The Poisson's ratio, formation energy, band gap and bulk modulus of crystals of four elements

For 15 crystals of four elements, the table gives the Poisson's ratio, formation energy, band gap and bulk modulus as calculated with PBE. The calculations were run in GPAW 26.7.0.

| crystal | Poisson's ratio | formation energy (eV/atom) | band gap (eV) | bulk modulus (GPa) |
|---|---|---|---|---|
| TaNbPC (P-6m2) | 0.382 | -0.14 | 0.000 | 177 |
| BaScGeH (P-6m2) | 0.255 | -0.55 | 0.000 | 45 |
| MnGaFePt (F-43m) | 0.371 | -0.25 | 0.000 | 188 |
| Hg3TeSeS (P3m1) | 0.355 | -0.18 | 0.000 | 41 |
| CaGa2GeTe (P6_3mc) | 0.241 | -0.46 | 0.000 | 39 |
| AlGaSbP (Pmm2) | 0.251 | -0.28 | 0.274 | 61 |
| GeSnTeSe (R3m) | 0.230 | -0.25 | 0.421 | 33 |
| ZnCdHgS3 (P3m1) | 0.342 | -0.52 | 0.500 | 56 |
| ZrPbSeO2 (P4/mmm) | 0.284 | -1.85 | 0.999 | 100 |
| Si5GeSnC5 (R3) | 0.189 | 0.12 | 1.588 | 159 |
| Sr2ZrTiO6 (Fm-3m) | 0.254 | -3.19 | 2.426 | 162 |
| BaSrHf2O6 (P4/mmm) | 0.245 | -3.30 | 3.626 | 160 |
| Ca2WSeO8 (I-4) | 0.303 | -2.13 | 3.851 | 75 |
| NaLi5CdCl8 (Immm) | 0.271 | -1.69 | 4.164 | 26 |
| Na2Li4CdCl8 (I4/mmm) | 0.284 | -1.68 | 4.174 | 24 |

The highest Poisson's ratio in the table belongs to TaNbPC (0.382), and the lowest to Si5GeSnC5 (0.189). For these crystals, the bulk modulus does not follow the Poisson's ratio in any clear way.